# Calculated outward shift of the neighbours, density of states near the Fermi level and maximum shift of a host atom of hafnium vacancies in crystals that contain carbon

For 8 hafnium vacancies in crystals that contain carbon, I ran r2SCAN calculations in VASP 6.6.1 and collected the outward shift of the neighbours, density of states near the Fermi level and maximum shift of a host atom in the table below.

<table>
<tr><th>crystal</th><th>crystal structure</th><th>defect</th><th>mean outward shift of neighbours (Å)</th><th>DOS within 0.4 eV of the Fermi level (states/eV per atom)</th><th>max. shift of a host atom (Å)</th></tr>
<tr><td>HfNbAlC</td><td>P-3m1</td><td>Hf vacancy, cell of 31 atoms</td><td>0.09</td><td>0.454</td><td>0.091</td></tr>
<tr><td>HfC</td><td>rock salt</td><td>Hf vacancy, cell of 31 atoms</td><td>0.10</td><td>0.233</td><td>0.104</td></tr>
<tr><td>Zr2Hf2CN3</td><td>R-3m</td><td>Hf vacancy, cell of 31 atoms</td><td>0.12</td><td>0.224</td><td>0.124</td></tr>
<tr><td>HfTi2CN2</td><td>P-3m1</td><td>Hf vacancy, cell of 23 atoms</td><td>0.11</td><td>0.210</td><td>0.109</td></tr>
<tr><td>HfTaC2</td><td>R-3m</td><td>Hf vacancy, cell of 27 atoms</td><td>0.07</td><td>0.184</td><td>0.093</td></tr>
<tr><td>SrHfB2C2</td><td>P-3m1</td><td>Hf vacancy, cell of 23 atoms</td><td>-0.05</td><td>0.181</td><td>0.071</td></tr>
<tr><td>Zr2HfCN2</td><td>P3m1</td><td>Hf vacancy, cell of 23 atoms</td><td>0.12</td><td>0.172</td><td>0.150</td></tr>
<tr><td>ZrHf3C2N2</td><td>Pmm2</td><td>Hf vacancy (site 3 of 3), cell of 31 atoms</td><td>0.12</td><td>0.147</td><td>0.138</td></tr>
</table>

Of these crystals, 4 contain nitrogen. Their mean outward shift of the neighbours is 0.12 Å, while the others have a mean of 0.05 Å. There is a tendency for the maximum shift of a host atom to be larger where the outward shift of the neighbours is larger. An exception to this is the Hf vacancy in HfNbAlC compared with the Hf vacancy in HfTaC2. Its outward shift of the neighbours is larger (0.09 Å against 0.07 Å), and still its maximum shift of a host atom (0.091 Å) is smaller than that of the Hf vacancy in HfTaC2 (0.093 Å).